## Overview of elastic constant C11, Young's modulus, minimum optical phonon frequency and maximum zone-centre phonon frequency without LO shift in crystals that contain sodium

This table collects calculated elastic constant C11, Young's modulus, minimum optical phonon frequency and maximum zone-centre phonon frequency without LO shift for 15 crystals that contain sodium. The calculations used MACE-MPA-0+D3(BJ) and were carried out in MACE 0.3.16.

```
crystal,C11 (GPa),Young's modulus (GPa),min. optical phonon at Γ (cm⁻¹),"max. phonon at Γ, no LO shift (cm⁻¹)"
NaCoO2 (R-3m),221,156.60,175,459.0
NaN3 (R-3m),47,40.52,147,2214.1
NaBiO3 (R3c),167,119.19,120,670.9
NaTiCuN2 (P-4m2),173,70.35,110,507.3
NaSbO3 (P4/mbm),232,243.31,93,775.3
NaLaAu4O8 (I-4),111,91.70,92,600.0
NaTlSe2 (R-3m),63,43.08,68,167.3
NaLaTi2O6 (P4/mmm),350,252.55,57,805.4
NaTaO3 (P4/mbm),231,258.89,54,913.6
NaCaIn3P4 (P-43m),75,42.66,52,358.6
NaAgCl2 (P4/mmm),51,33.30,51,194.1
Na2GaH4ClO4 (P4/nmm),40,34.97,49,3517.3
Na2InAgO2 (I4mm),83,23.57,42,494.8
NaLaZr2O6 (P4/mmm),306,182.73,-91,789.5
NaLiTa2O6 (Fm-3m),429,260.33,-239,989.0
```

The Young's modulus ranges from 23.57 GPa for Na2InAgO2 to 260.33 GPa for NaLiTa2O6. Ranked by Young's modulus, the crystals largely follow the same ranking in elastic constant C11, but the match is not exact. NaN3 is an exception to this: its Young's modulus is higher than that of Na2InAgO2 (40.52 GPa against 23.57 GPa), yet its elastic constant C11 is lower (47 GPa against 83 GPa). A close match in Young's modulus (258.89 GPa for NaTaO3, 260.33 GPa for NaLiTa2O6) does not carry over to elastic constant C11, which is 231 GPa for NaTaO3 and 429 GPa for NaLiTa2O6. Splitting the table, the 10 crystals that contain oxygen give a mean Young's modulus of 162.38 GPa and the others a mean of 45.98 GPa. Negative phonon frequencies in the table correspond to imaginary modes. They mark the structure as unstable in the form considered here. Whether each of these crystals can actually be made is not shown by such calculations, and some exist only on paper.